Using the unnamed code with PBEsol, we obtained the maximum gap near the Fermi level and maximum atomic spin moment of 9 niobium-doped crystals, listed below.

```
crystal    crystal structure                      defect  max. gap near the Fermi level (eV)  max. spin moment of an atom (μB)
GaCuSe2                I-42d  Nb-doped, cell of 40 atoms                                 0.2                             1.121
TiNiO3                   R-3  Nb-doped, cell of 40 atoms                                 0.7                             1.470
ZnS                 wurtzite  Nb-doped, cell of 36 atoms                                 1.6                             1.501
GeO2                  rutile  Nb-doped, cell of 24 atoms                                 1.8                             0.461
LaAlO3                  R-3c  Nb-doped, cell of 40 atoms                                 2.9                             1.156
Y2O3                    C2/m  Nb-doped, cell of 30 atoms                                 3.2                             0.926
Zr3TiO8                P-43m  Nb-doped, cell of 48 atoms                                 3.4                             0.205
K3NaSe2O8              P-3m1  Nb-doped, cell of 42 atoms                                 3.7                             0.372
CaF2                fluorite  Nb-doped, cell of 24 atoms                                 6.2                             0.656
```

Nb-doped ZnS shows the largest maximum atomic spin moment in the table, at 1.501 μB, while Nb-doped Zr3TiO8 shows the smallest, at 0.205 μB. As a general tendency, the maximum gap near the Fermi level is smaller in crystals whose maximum atomic spin moment is larger. Compare Nb-doped ZnS and Nb-doped GaCuSe2: the maximum atomic spin moment is larger for Nb-doped ZnS (1.501 μB against 1.121 μB), while the maximum gap near the Fermi level of Nb-doped ZnS is larger (1.6 eV against 0.2 eV). Nb-doped Y2O3 and Nb-doped GeO2 do not follow the tendency either, since Nb-doped Y2O3 has the larger maximum atomic spin moment (0.926 μB vs. 0.461 μB) while its maximum gap near the Fermi level is larger than that of Nb-doped GeO2 (3.2 eV vs. 1.8 eV).